Computed elastic constant C12 and shear modulus of crystals that contain cadmium

Below are 13 crystals that contain cadmium. For each, the elastic constant C12 and shear modulus were calculated with SevenNet-l3i5, using SevenNet. Calculations of this kind do not show whether all of these crystals can be made. Some of them exist only on paper.

\begin{tabular}{lrrr}
\hline
crystal & structure & C12 (GPa) & shear modulus (GPa) \\
\hline
AlInCd3O6 & R3m & 99.6 & 27.4 \\
CdAgN & P-6m2 & 63.7 & 19.4 \\
HfIn2CdO6 & P-6m2 & 186.2 & 17.2 \\
ZnCd2F6 & P-3m1 & 79.6 & 18.9 \\
AlCdBiTe & R3m & 29.9 & 10.7 \\
Cd5Te2Se2S & R3m & 30.9 & 13.1 \\
Zn5Cd3S8 & P3m1 & 47.7 & 20.7 \\
Zn2CdHgS4 & P3m1 & 47.1 & 18.7 \\
ZnCdSn2O4 & P4/mmm & 105.1 & 28.9 \\
Mg2Cd2SeS3 & P3m1 & 42.5 & 16.1 \\
ZnCdSn2O6 & R3 & 126.4 & 37.0 \\
Zn3CdTe4 & P-43m & 35.3 & 17.3 \\
GaInCdSe4 & I-4 & 23.2 & 15.5 \\
\hline
\end{tabular}

The shear modulus and the elastic constant C12 tend to rise together. Where the shear modulus is higher, the elastic constant C12 is mostly higher too. Compare Zn5Cd3S8 and HfIn2CdO6. The shear modulus of Zn5Cd3S8 is higher, at 20.7 GPa against 17.2 GPa. Yet its elastic constant C12 is lower: 47.7 GPa against 186.2 GPa. In shear modulus, HfIn2CdO6 and Zn3CdTe4 are nearly alike, at 17.2 GPa and 17.3 GPa. In elastic constant C12 they differ clearly, at 186.2 GPa and 35.3 GPa. Of the crystals listed, 4 contain oxygen. Their mean shear modulus is 27.6 GPa. The mean for the remainder is 16.7 GPa.